The band gap, ionisation energy and electron affinity of films with (100) faces

The table below lists the band gap, ionisation energy and electron affinity of 13 films with (100) faces, all calculated with vdW-DF-C09 in SIESTA 5.4.2. Before these calculations, the structures were relaxed using a different method, PBEsol.

| crystal | crystal structure | film | band gap (eV) | ionisation energy (eV) | electron affinity (eV) |
|---|---|---|---|---|---|
| Sc4AlN5(100) | I4/m | 13.9 Å | 0.42 | 3.50 | 3.1 |
| RbLiSe(100) | P4/nmm | 16.0 Å | 2.24 | 3.78 | 1.5 |
| SnPb3Te2Se2(100) | C2/m | 21.6 Å | 0.28 | 3.88 | 3.6 |
| Mg2Si2SeO5(100) | – | 12 Å, Se at the surface | 0.83 | 4.16 | 3.3 |
| Ga3AsP2(100) | I-4m2 | 7.8 Å | 1.05 | 5.09 | 4.0 |
| AlGa2SbAs2(100) | Pmn2_1 | 4.1 Å | 1.55 | 5.12 | 3.6 |
| Al2Ga2P3Cl3(100) | C2 | 20.5 Å | 1.24 | 5.50 | 4.3 |
| CuAgS(100) | Cmcm | 7.8 Å | 1.57 | 5.59 | 4.0 |
| SrHfO3(100) | I4/mcm | 11.4 Å | 4.01 | 5.92 | 1.9 |
| In2O3(100) | Pbcn | 4.0 Å | 0.87 | 6.06 | 5.2 |
| VSnO4(100) | Cmmm | 13.0 Å | 0.25 | 6.62 | 6.4 |
| YNbO4(100) | P2_1 | 15.3 Å | 2.48 | 6.71 | 4.2 |
| SiGeO4(100) | P-42_1m | 8.6 Å | 2.79 | 8.39 | 5.6 |

Crystals whose electron affinity is larger mostly turn out to have a higher ionisation energy as well. Ga3AsP2(100) goes against this. Its electron affinity is larger than that of SrHfO3(100) (4.0 eV against 1.9 eV), yet its ionisation energy is lower (5.09 eV against 5.92 eV). Likewise, In2O3(100) has a larger electron affinity than YNbO4(100) (5.2 eV and 4.2 eV respectively), but the ionisation energy of In2O3(100) is lower, with 6.06 eV against 6.71 eV. For the 3 crystals that contain selenium, the average electron affinity comes to 2.8 eV, against 4.2 eV for the remaining crystals. VSnO4(100) comes out with the largest electron affinity in the table, 6.4 eV, whilst RbLiSe(100) has the smallest electron affinity, 1.5 eV.